The table covers 14 films that contain zinc. Their minimum direct gap, ionisation energy and mean nearest-neighbour distance were obtained from calculations with PBE in VASP 6.6.1.

| crystal | crystal structure | film | minimum direct gap (eV) | ionisation energy (eV) | mean nearest-neighbour distance (Å) |
|---|---|---|---|---|---|
| CaZnF4(001) | I4_1/a | 8.4 Å | 4.981 | 8.29 | 2.005 |
| Zn3SO2(100) | Imm2 | 7.0 Å | 1.794 | 6.06 | 1.993 |
| ZnS(10-10) | wurtzite | 16.7 Å | 2.155 | 6.01 | 2.321 |
| ZnBeSe2(11-20) | P3m1 | 5.8 Å | 2.729 | 6.00 | 2.251 |
| ZnCdSe2(11-20) | P3m1 | 4.2 Å | 2.348 | 5.99 | 2.457 |
| MgZn3O4(11-20) | P3m1 | 6.6 Å | 1.776 | 5.91 | 1.927 |
| Zn5Se4S(11-20) | R3m | 6.0 Å | 1.997 | 5.77 | 2.395 |
| ZnSe(10-10) | wurtzite | 7.0 Å | 1.814 | 5.72 | 2.406 |
| ZnCdHgSe3(11-20) | P3m1 | 6.4 Å | 1.229 | 5.58 | 2.542 |
| ZnCdTe2(11-20) | R3m | 4.5 Å | 2.096 | 5.44 | 2.653 |
| Zn5Te3Se2(11-20) | R3m | 8.5 Å | 1.674 | 5.39 | 2.532 |
| ZnTe(110) | zinc blende | 6.5 Å | 1.770 | 5.25 | 2.629 |
| Mg4ZnS5(100) | C2/m | 10.6 Å | 1.228 | 4.90 | 2.406 |
| LiZnSb(10-10) | P6_3mc | 11.6 Å | 0.586 | 4.16 | 2.657 |

The minimum direct gap follows the ionisation energy in most cases: a higher ionisation energy, a larger minimum direct gap. The trend does not hold for MgZn3O4(11-20) compared with ZnCdTe2(11-20). With an ionisation energy of 5.91 eV against 5.44 eV, MgZn3O4(11-20) still has the smaller minimum direct gap, 1.776 eV against 2.096 eV.